### Results for crystals that contain gold: minimum optical phonon frequency, maximum zone-centre phonon frequency without LO shift and volume per atom

Below are the minimum optical phonon frequency, maximum zone-centre phonon frequency without LO shift and volume per atom of 10 crystals that contain gold. None of these values is measured: each was calculated with PBEsol, using VASP 6.6.1.

| crystal | min. optical phonon at Γ (cm⁻¹) | max. phonon at Γ, no LO shift (cm⁻¹) | volume per atom (Å³) |
|---|---|---|---|
| MgAu2 (cubic Laves) | -34.8 | 238.6 | 18.85 |
| YInAu2 (Heusler) | 69.4 | 152.3 | 20.37 |
| Li2AuAsO4 (P-42m) | -109.7 | 743.7 | 12.22 |
| LiAlAu2 (Heusler) | 83.8 | 380.9 | 14.91 |
| TiAu (P4/nmm) | 105.2 | 289.9 | 16.40 |
| LiAu2N (P4/mmm) | -97.7 | 630.5 | 17.23 |
| CuAu2PS4 (I-4) | -28.7 | 431.8 | 19.04 |
| AgAuCl2 (R3m) | -70.6 | 170.5 | 23.15 |
| In2AuSb2 (P2/c) | 16.3 | 148.2 | 24.41 |
| TaAu3Te2Se2 (Cmm2) | 34.9 | 242.8 | 28.34 |

The volume per atom and the maximum zone-centre phonon frequency without LO shift broadly move in opposite directions. A crystal with a larger volume per atom will usually have a lower maximum zone-centre phonon frequency without LO shift, though not always. The trend does not hold everywhere. Compare TaAu3Te2Se2 and YInAu2, with a volume per atom of 28.34 Å³ and 20.37 Å³ respectively. Although TaAu3Te2Se2 has the larger volume per atom, its maximum zone-centre phonon frequency without LO shift of 242.8 cm⁻¹ is higher than the 152.3 cm⁻¹ found for YInAu2. A further exception is LiAu2N compared with LiAlAu2: LiAu2N has the larger volume per atom (17.23 Å³ against 14.91 Å³), yet its maximum zone-centre phonon frequency without LO shift is higher (630.5 cm⁻¹ against 380.9 cm⁻¹). When reading the phonon frequencies, treat any negative value as an imaginary frequency. Such a frequency indicates that this form of the structure is not stable.